**Crystals of three elements: computed minimum direct gap and effective hole mass**

The table lists the minimum direct gap and effective hole mass of 9 crystals of three elements, which we calculate with PBEsol in GPAW. The crystal structures stem from an earlier relaxation with HSE06. The mean atomic mass does not come from the calculations. It follows from the formula.

```
crystal   structure  minimum direct gap (eV)  mean atomic mass (u)  hole mass (mₑ)
B2AsP         P-4m2                     0.89                  31.9           0.260
InAsO3          R3m                     2.84                  47.5           2.124
SrB2C2       I4/mcm                     0.48                  26.7           0.479
BeGeN2        I-42d                     3.29                  27.4           0.552
Bi2SeO2      I4/mmm                     1.37                 105.8           0.485
B2SbAs        P-4m2                     0.51                  54.6           0.233
Ag2SiSe3     Cmc2_1                     0.72                  80.1           0.659
AuSbTe         C2/c                     0.47                 148.8           0.178
GaAsO3          R3m                     3.03                  38.5           1.566
```

In most cases a larger minimum direct gap comes with a larger effective hole mass. A case that does not fit is the comparison of BeGeN2 (minimum direct gap 3.29 eV, effective hole mass 0.552 mₑ) with InAsO3 (minimum direct gap 2.84 eV, effective hole mass 2.124 mₑ), where the larger minimum direct gap is accompanied by a smaller effective hole mass. A further exception appears for Bi2SeO2 and Ag2SiSe3. Although Bi2SeO2 has the larger minimum direct gap, with 1.37 eV against 0.72 eV for Ag2SiSe3, the calculation gives Bi2SeO2 an effective hole mass of 0.485 mₑ, which is smaller than the 0.659 mₑ of Ag2SiSe3. Grouping the 3 crystals that contain oxygen gives a mean minimum direct gap of 2.41 eV. Outside this group the mean is 1.06 eV. The minimum direct gap spans from 0.47 eV for AuSbTe to 3.29 eV for BeGeN2.